Below are 9 nitrogen-doped crystals that contain oxygen with their gap between filled and empty levels and maximum atomic spin moment, as calculated in the unnamed code with HSE06. Before these calculations, all structures were relaxed with PBEsol.

```
crystal     crystal structure                                                              defect  gap between filled and empty levels (eV)  max. spin moment of an atom (μB)
GaCuO2               P6_3/mmc                                           N-doped, cell of 32 atoms                                       0.0                              0.30
MgZnO2                 P4/mmm                                           N-doped, cell of 32 atoms                                       1.0                              0.43
LuScSi2O7                  C2                                           N-doped, cell of 33 atoms                                       2.8                              0.52
HfTiO4                 P2_1/m                                           N-doped, cell of 48 atoms                                       2.4                              0.56
HfTi3O8                    Cm                                           N-doped, cell of 36 atoms                                       2.1                              0.56
KNaTa2O6               P4/mmm                                           N-doped, cell of 40 atoms                                       2.0                              0.61
BaTiO3                   Pmm2  N-doped, +0.8% biaxial strain in the (100) plane, cell of 40 atoms                                       2.0                              0.61
Si3GeO8                  Cmmm                                           N-doped, cell of 48 atoms                                       2.8                              0.61
BaTaAlPbO6              F-43m                                           N-doped, cell of 30 atoms                                       0.0                              0.72
```

For these crystals, knowing the maximum atomic spin moment tells you little about the gap between filled and empty levels.